**Table of net spin moment per atom and density of states near the Fermi level: films that contain iron**

Each of the 11 films that contain iron below was calculated with PBEsol in Quantum ESPRESSO, and the table gives the resulting net spin moment per atom and density of states near the Fermi level. Structural relaxation was done first, with PBE, and the calculations here were run on the resulting structures.

```
crystal,crystal structure,film,net moment per atom (μB),DOS within 0.2 eV of the Fermi level (states/eV per atom)
Fe4Ni(001),–,"7 Å, Fe at the surface",2.41,1.34
MnFeNi(110),–,"8 Å, Fe at the surface",2.36,1.10
FeCo2(0001),P-3m1,6.2 Å,2.05,1.14
FeNi(101),–,"10 Å, Fe at the surface",1.70,0.91
Fe3Ni5Ru2(101),–,"10 Å, Ru at the surface",1.22,1.09
Mn2Fe2Ni(001),–,"7 Å, Mn at the surface",1.21,2.02
Fe5Ni9Pt6(111),–,"10 Å, Pt at the surface",1.15,0.76
FeNi2Pt(101),–,"8 Å, Pt at the surface",1.10,0.94
AlFe(110),–,"8 Å, Al at the surface",0.73,0.98
FeB(001),Cmcm,10.3 Å,0.73,0.76
KFe2As2(101),I4/mmm,7.2 Å,0.66,0.80
```

MnFeNi(110) and Fe3Ni5Ru2(101) have nearly the same density of states near the Fermi level, 1.10 states/eV per atom and 1.09 states/eV per atom, yet their net spin moments per atom clearly differ: 2.36 μB and 1.22 μB. The density of states near the Fermi level and the net spin moment per atom tend to go together. A higher density of states near the Fermi level usually comes with a larger net spin moment per atom. One case against the tendency: Mn2Fe2Ni(001) has a density of states near the Fermi level of 2.02 states/eV per atom and MnFeNi(110) one of 1.10 states/eV per atom, but the net spin moment per atom of Mn2Fe2Ni(001) (1.21 μB) is smaller than that of MnFeNi(110) (2.36 μB). A further case is AlFe(110) compared with Fe5Ni9Pt6(111). Although AlFe(110) has the higher density of states near the Fermi level of the two, at 0.98 states/eV per atom against 0.76 states/eV per atom, it shows the smaller net spin moment per atom, 0.73 μB against 1.15 μB.